This table gathers the Fermi velocity and elastic constant C33 of 6 crystals that contain silver, all computed at the PBE level with GPAW.

```
crystal  structure  mean Fermi velocity (×10⁵ m/s)  C33 (GPa)
YInAg         I4mm                             4.1         93
Li2Ag       P6/mmm                             7.9        100
CdAg       WC type                            12.5        130
Ag2Hg       P6/mmm                            12.2        141
AgAu          R-3m                            13.4        171
TaCo2Ag     P4/mmm                             3.9        283
```

Within this set, Fermi velocity and elastic constant C33 vary without an evident link. Among these crystals, TaCo2Ag has the highest elastic constant C33, at 283 GPa, and YInAg the lowest, at 93 GPa.